Calculated band gap, formation energy, density and mean nearest-neighbour distance for 13 crystals of space group C2/m that contain oxygen (HSE06, the unnamed code).

```
crystal       band gap (eV)  formation energy (eV/atom)  density (g/cm³)  mean nearest-neighbour distance (Å)
Ca3V2O8                5.17                      -2.915              3.4                                 1.83
AlGa2Cu3O6             2.80                      -1.679              5.9                                 1.88
Al2GaInCu4O8           2.73                      -1.706              5.8                                 1.89
AlWO4                  2.34                      -2.517              7.7                                 1.90
YSc2Cu3O6              3.67                      -2.535              4.7                                 1.91
MgSb2O6                3.28                      -1.584              5.4                                 1.93
Sc3Ga4InO12            4.38                      -2.577              5.4                                 1.97
AlGa2Au3O6             1.36                      -1.435             10.1                                 1.98
AlGa2Ag3O6             2.33                      -1.526              6.9                                 1.98
ScGa4In3O12            3.65                      -2.051              6.3                                 1.98
Ti3Pb2O8               3.15                      -2.570              6.2                                 1.99
CaMg2Hg3O6             3.48                      -1.589              7.4                                 2.02
Ba2TaBiO6              3.54                      -2.576              8.1                                 2.17
```

Range of band gap: from 1.36 eV for AlGa2Au3O6 up to 5.17 eV for Ca3V2O8. The formation energy broadly runs against the band gap: a larger band gap usually comes with a lower formation energy.

The trend fails for MgSb2O6 and AlWO4. Although the band gap of MgSb2O6 is larger (3.28 eV, against 2.34 eV), its formation energy is higher, at -1.584 eV/atom against -2.517 eV/atom. Taking only the 5 crystals that contain aluminium gives a mean band gap of 2.31 eV. All other entries give 3.79 eV. Replacing one element by the next one down its group lowers the band gap each time: AlGa2Cu3O6 2.80 eV, AlGa2Ag3O6 2.33 eV, AlGa2Au3O6 1.36 eV. The band gap hardly differs between CaMg2Hg3O6 (3.48 eV) and Ba2TaBiO6 (3.54 eV), yet the formation energy does: -1.589 eV/atom against -2.576 eV/atom.